**Point defects in crystals that contain silicon: gap between filled and empty levels and maximum atomic spin moment**

Below are 14 point defects in crystals that contain silicon. For each, the table gives gap between filled and empty levels and maximum atomic spin moment, calculated with PBE in VASP 6.6.1. Structure relaxation was done separately, with PBEsol.

| crystal | crystal structure | defect | gap between filled and empty levels (eV) | max. spin moment of an atom (μB) |
|---|---|---|---|---|
| SiO2 | P1 | F interstitial, cell of 25 atoms | 0.71 | 0.66 |
| SiGe5 | C222_1 | Mn-doped, cell of 24 atoms | 0.00 | 3.13 |
| Si2GeN4 | Cc | Si vacancy (site 2 of 2), cell of 27 atoms | 0.00 | 0.46 |
| Ge2SiN4 | I-42d | Ge vacancy, cell of 27 atoms | 0.00 | 0.46 |
| ZnSi2SnO7 | C2 | Sb-doped, cell of 33 atoms | 0.00 | 0.21 |
| SiGeSnN4 | Pm | 6.25% C | 0.85 | 0.37 |
| Si3GeO8 | C2 | Si vacancy (site 1 of 2), cell of 23 atoms | 0.86 | 0.76 |
| Sc2Si2O7 | C2/m | 16.7% Mg | 0.05 | 0.22 |
| SiGeO4 | Cmmm | 12.5% N, +2% biaxial strain in the (001) plane | 0.33 | 0.58 |
| Mg2SiGeN4 | P2_1 | Mg vacancy (site 1 of 2), cell of 31 atoms | 0.00 | 0.31 |
| Si3N4 | I-43d | C-doped, cell of 28 atoms | 0.88 | 0.34 |
| SnSiO4 | P-42_1m | Si vacancy, cell of 23 atoms | 0.00 | 0.53 |
| LuScSi2O7 | C2 | Cl-doped, cell of 33 atoms | 0.46 | 0.30 |
| TiSi2O6 | C222 | Ta-doped, cell of 36 atoms | 0.82 | 0.58 |

Mn-doped SiGe5 has the largest maximum atomic spin moment in the table, at 3.13 μB. Sb-doped ZnSi2SnO7 has the smallest maximum atomic spin moment, at 0.21 μB. Compare maximum atomic spin moment with gap between filled and empty levels. No clear pattern emerges in this table.